Crystals that contain tin: density of states near the Fermi level, volume per atom and density

This table gives calculated values of density of states near the Fermi level, volume per atom and density for 9 crystals that contain tin. The calculations were done with r2SCAN in VASP 6.6.1. Unlike the other columns, the mean atomic mass is simply worked out from the formula of each crystal.

\begin{tabular}{lrrrr}
\hline
crystal & DOS within 0.2 eV of the Fermi level (states/eV per atom) & volume per atom (Å³) & density (g/cm³) & mean atomic mass (u) \\
\hline
ZnSnO2 (C2/m) & 0.112 & 13.385 & 6.70 & 54.0 \\
BaSnN3 (cubic perovskite) & 1.125 & 15.458 & 6.40 & 59.6 \\
CuAgSn (R3m) & 0.315 & 18.374 & 8.74 & 96.7 \\
Ta6InSn (Pm-3) & 1.281 & 18.639 & 14.69 & 164.9 \\
Ge2Sn5C3 (P3m1) & 0.162 & 20.696 & 6.22 & 77.5 \\
SiSnP2 (I-42d) & 0.115 & 21.676 & 4.00 & 52.2 \\
AuSn (Cmmm) & 0.426 & 21.894 & 11.97 & 157.8 \\
CdSnPb (Fmmm) & 0.415 & 27.474 & 8.83 & 146.1 \\
SiGe3Sn4 (Cm) & 0.065 & 28.461 & 5.26 & 90.1 \\
\hline
\end{tabular}

The density of states near the Fermi level ranges from 0.065 states/eV per atom for SiGe3Sn4 up to 1.281 states/eV per atom for Ta6InSn. The density and the density of states near the Fermi level tend to rise together in this table, although not without exception. Compare ZnSnO2 with Ge2Sn5C3. Although ZnSnO2 has the higher density of the two (6.70 g/cm³ and 6.22 g/cm³), its density of states near the Fermi level of 0.112 states/eV per atom is lower than the 0.162 states/eV per atom of Ge2Sn5C3. The same thing happens with CuAgSn and BaSnN3. Although CuAgSn has a higher density than BaSnN3 (8.74 g/cm³ versus 6.40 g/cm³), its density of states near the Fermi level is lower (0.315 states/eV per atom versus 1.125 states/eV per atom).